I used SIESTA with AM05 to calculate the formation energy and mean nearest-neighbour distance of 15 crystals that contain niobium. The table collects the results. The mean atomic mass in the table is not a calculated result. It follows from the formula.

```json
[
  {"crystal": "Ta2NbWGe8", "structure": "Pmmm", "mean atomic mass (u)": 101.64, "formation energy (eV/atom)": -0.226, "mean nearest-neighbour distance (Å)": 2.7338},
  {"crystal": "TaNbN2", "structure": "P-6m2", "mean atomic mass (u)": 75.47, "formation energy (eV/atom)": -1.496, "mean nearest-neighbour distance (Å)": 2.2115},
  {"crystal": "TaNb2SbC2S2", "structure": "Pmn2_1", "mean atomic mass (u)": 72.08, "formation energy (eV/atom)": -0.148, "mean nearest-neighbour distance (Å)": 2.3455},
  {"crystal": "HfNb2N3", "structure": "P4/mmm", "mean atomic mass (u)": 67.72, "formation energy (eV/atom)": -1.539, "mean nearest-neighbour distance (Å)": 2.1924},
  {"crystal": "TiTa2NbV2C4", "structure": "Pm", "mean atomic mass (u)": 65.26, "formation energy (eV/atom)": -0.638, "mean nearest-neighbour distance (Å)": 2.1090},
  {"crystal": "NbSeO", "structure": "Cmmm", "mean atomic mass (u)": 62.63, "formation energy (eV/atom)": -1.513, "mean nearest-neighbour distance (Å)": 2.2247},
  {"crystal": "NbP", "structure": "P6_3/mmc", "mean atomic mass (u)": 61.94, "formation energy (eV/atom)": -0.577, "mean nearest-neighbour distance (Å)": 2.4312},
  {"crystal": "HfTiNbN3", "structure": "P3m1", "mean atomic mass (u)": 60.21, "formation energy (eV/atom)": -1.794, "mean nearest-neighbour distance (Å)": 2.1668},
  {"crystal": "NbN", "structure": "rock salt", "mean atomic mass (u)": 53.46, "formation energy (eV/atom)": -1.291, "mean nearest-neighbour distance (Å)": 2.1925},
  {"crystal": "ZrHfTi2Nb2N6", "structure": "P3m1", "mean atomic mass (u)": 52.94, "formation energy (eV/atom)": -1.792, "mean nearest-neighbour distance (Å)": 2.1701},
  {"crystal": "NaLiTaNbS6", "structure": "R3", "mean atomic mass (u)": 49.61, "formation energy (eV/atom)": -1.093, "mean nearest-neighbour distance (Å)": 2.4106},
  {"crystal": "Rb2KTaNb2O9", "structure": "P3m1", "mean atomic mass (u)": 48.05, "formation energy (eV/atom)": -2.612, "mean nearest-neighbour distance (Å)": 2.0914},
  {"crystal": "Rb2KNb3O9", "structure": "P3m1", "mean atomic mass (u)": 42.18, "formation energy (eV/atom)": -2.568, "mean nearest-neighbour distance (Å)": 2.0782},
  {"crystal": "SrLi2TaNbO7", "structure": "I4mm", "mean atomic mass (u)": 40.61, "formation energy (eV/atom)": -2.796, "mean nearest-neighbour distance (Å)": 2.0321},
  {"crystal": "Nb2O5", "structure": "C2/m", "mean atomic mass (u)": 37.97, "formation energy (eV/atom)": -2.678, "mean nearest-neighbour distance (Å)": 1.8662}
]
```

In most pairs of crystals, the one with the larger mean nearest-neighbour distance also has the higher formation energy. One deviation concerns NbSeO and TiTa2NbV2C4: with 2.2247 Å against 2.1090 Å, NbSeO has the larger mean nearest-neighbour distance, yet its formation energy, −1.513 eV/atom, is lower than the −0.638 eV/atom of TiTa2NbV2C4. A similar mean nearest-neighbour distance does not mean a similar formation energy here: TiTa2NbV2C4 (2.1090 Å) and Rb2KTaNb2O9 (2.0914 Å) have a formation energy of −0.638 eV/atom and −2.612 eV/atom.